The outward shift of the neighbours, gap between filled and empty levels, maximum shift of a host atom and defect formation energy of 8 point defects in crystals that contain caesium were calculated with PBEsol in VASP, and the results are collected in the following table.

```
crystal      crystal structure                                                      defect  mean outward shift of neighbours (Å)  gap between filled and empty levels (eV)  max. shift of a host atom (Å)  defect formation energy (eV)
CsInO2                P6_3/mmc                                In vacancy, cell of 31 atoms                                  0.29                                      0.00                            0.3                           8.2
CsCdCl3       cubic perovskite                                Cs vacancy, cell of 39 atoms                                  0.11                                      0.00                            0.1                           5.4
CsAlMo2O8                P-3m1                   O vacancy (4-fold site), cell of 35 atoms                                  0.26                                      1.25                            0.3                           4.8
Cs4Au6S5                  P31m            Au-on-S antisite (3-fold site), cell of 30 atoms                                 -0.52                                      0.00                            0.6                           2.6
CsYCdSe3                  Cmcm                  Se vacancy (4-fold site), cell of 35 atoms                                 -0.23                                      1.71                            0.7                           2.4
Cs2SiAs2                  Ibam                         As-on-Si antisite, cell of 30 atoms                                  0.13                                      0.04                            0.2                           1.2
Cs3Rb2I3Br2             I4/mmm  Br-on-I antisite (next to 2 Cs and 4 Rb), cell of 30 atoms                                 -0.09                                      3.66                            0.2                          -0.4
CsTlICl                   P4mm                         Cs-on-Tl antisite, cell of 32 atoms                                  0.29                                      2.62                            0.3                          -1.7
```

A higher defect formation energy is, for most entries, accompanied by a smaller gap between filled and empty levels. Compared with the Au-on-S antisite in Cs4Au6S5, the O vacancy in CsAlMo2O8 combines a higher defect formation energy (4.8 eV versus 2.6 eV) with a larger gap between filled and empty levels (1.25 eV versus 0.00 eV), contrary to the tendency stated above.